What follows is a table of 14 point defects in crystals that contain calcium together with their distance to the site's neighbours and change in volume per atom, each value calculated with r2SCAN in GPAW.

| crystal | crystal structure | defect | mean distance to neighbours (Å) | change in volume (%) |
|---|---|---|---|---|
| CaCu5 | P6/mmm | 16.7% Ta | 3.03 | −2.295 |
| CaAlSi | P-6m2 | Ge-doped, cell of 24 atoms | 2.45 | 0.299 |
| Ca3Cu8 | Im-3m | 6.25% Cd | 2.61 | 3.466 |
| CaIn2 | P6_3/mmc | 25% Ag | 3.18 | −3.695 |
| CaPbBi2 | P4/mmm | 25% Ag | 3.43 | −3.116 |
| CaAl2 | cubic Laves | 25% Zr | 3.24 | −5.478 |
| CaIn2Si2 | P4mm | 25% Mg | 3.02 | −1.693 |
| CaMgFeH6 | F-43m | In-doped, cell of 36 atoms | 1.90 | 7.862 |
| CaSi2 | R-3m | In-doped, cell of 24 atoms | 2.54 | 3.027 |
| CaHgGeSb2 | P-6m2 | 25% Sc | 3.54 | −0.875 |
| Ca2Y2As2C | P-6m2 | 12.5% Se | 3.01 | 0.045 |
| CaB6 | Pm-3m | 8.33% C | 1.66 | −3.509 |
| CaC2 | C2/c | 25% N | 1.21 | −5.857 |
| CaMg3H8 | Immm | Au-doped, cell of 24 atoms | 1.92 | 2.282 |

Sorting the table by distance to the site's neighbours does not bring the change in volume per atom into any recognisable order.